Density, formation energy and mean nearest-neighbour distance in crystals that contain tin

Here we compare density, formation energy and mean nearest-neighbour distance for 9 crystals that contain tin. The values come from calculations with PBEsol, run in the unnamed code. Mean atomic mass needs no calculation. The formula alone gives it.

| crystal | density (g/cm³) | formation energy (eV/atom) | mean atomic mass (u) | mean nearest-neighbour distance (Å) |
|---|---|---|---|---|
| Ni3Cu3Sn2 (P-6m2) | 9.617 | -0.12 | 75.52 | 2.560 |
| CuPd2Sn3 (R-3c) | 9.056 | -0.39 | 105.42 | 2.646 |
| CaCuAuSn2 (P2/c) | 7.990 | -0.43 | 107.60 | 2.724 |
| CdSnSe2 (P4/mmm) | 6.685 | -0.46 | 97.27 | 2.891 |
| Cu2HgSnSe4 (I-42m) | 6.557 | -0.26 | 95.28 | 2.449 |
| Ge7Sn (Pmm2) | 5.371 | 0.02 | 78.39 | 2.480 |
| Si2Ge3Sn3 (Fmm2) | 4.990 | 0.08 | 78.77 | 2.504 |
| Si5Sn7 (C2) | 4.801 | 0.12 | 80.95 | 2.538 |
| Hf2SnO6 (C222) | 4.370 | -2.56 | 63.52 | 1.934 |

Ni3Cu3Sn2 has the highest density in the table, at 9.617 g/cm³. Hf2SnO6 has the lowest density, at 4.370 g/cm³. As a rule, a larger mean nearest-neighbour distance goes with a higher density. Some crystals may not follow it. CdSnSe2 goes against this. Its mean nearest-neighbour distance is larger than that of Ni3Cu3Sn2, 2.891 Å against 2.560 Å. Yet its density is lower: 6.685 g/cm³ against 9.617 g/cm³. Group the crystals by whether they contain copper. There are 4 that do, with a mean density of 8.305 g/cm³. The others have a mean of 5.243 g/cm³. Compare Ni3Cu3Sn2 with Si5Sn7. Their mean nearest-neighbour distance values, 2.560 Å and 2.538 Å, nearly match. Their density values, 9.617 g/cm³ and 4.801 g/cm³, clearly do not.